Table 1 gives calculated values of densities of states near the Fermi level for 20 crystals that contain tin. The calculations used r2SCAN and were run in GPAW 26.7.0. All calculations start from structures that had been relaxed with PBEsol. Unlike the other columns, the mean atomic mass comes from the formula alone.

\begin{tabular}{lrr}
\hline
crystal & DOS within 0.2 eV of the Fermi level (states/eV per atom) & mean atomic mass (u) \\
\hline
CuSn (NiAs type) & 0.31 & 91.13 \\
LiAg2Sn (Heusler) & 0.22 & 85.35 \\
PdSn4 (Ccce) & 0.32 & 116.25 \\
MnCu2SnSe4 (I-42m) & 0.10 & 77.08 \\
Cu2Au2SnSb (I4mm) & 0.29 & 126.92 \\
AuSn (Pnma) & 0.40 & 157.84 \\
Ge9Sn (Imm2) & 0.01 & 77.24 \\
Zn3Pt3Sn2 (P-6m2) & 0.32 & 127.35 \\
SnGeSiC (P3m1) & 0.04 & 57.86 \\
CdSnS2 (P4/mmm) & 0.16 & 73.81 \\
NiCu2Sn (Amm2) & 0.41 & 76.12 \\
FeOs2Sn (Heusler) & 0.54 & 138.75 \\
SiSn4C3 (P3m1) & 0.30 & 67.37 \\
MnCu2SnS4 (I-42m) & 0.05 & 53.62 \\
CuAuSn (I4/mmm) & 0.28 & 126.41 \\
Al2CuSn (P4mm) & 0.30 & 59.05 \\
CuSnBi2 (Pm) & 0.49 & 150.05 \\
SnGeSiC (R3m) & 0.03 & 57.86 \\
CuAu2Sn (P4mm) & 0.26 & 144.05 \\
Si2Sn (Imma) & 0.09 & 58.29 \\
\hline
\end{tabular}

In most cases, a higher density of states near the Fermi level goes with a higher mean atomic mass. The trend does not hold for NiCu2Sn relative to CuAu2Sn. The density of states near the Fermi level is higher for NiCu2Sn (0.41 states/eV per atom) than for CuAu2Sn (0.26 states/eV per atom). The mean atomic mass of NiCu2Sn (76.12 u) is nonetheless lower than that of CuAu2Sn (144.05 u). The 3 crystals that contain germanium have a mean density of states near the Fermi level of 0.03 states/eV per atom. The remaining crystals average 0.28 states/eV per atom. FeOs2Sn shows the highest density of states near the Fermi level in the table, with 0.54 states/eV per atom. Ge9Sn lies at the other end, with 0.01 states/eV per atom.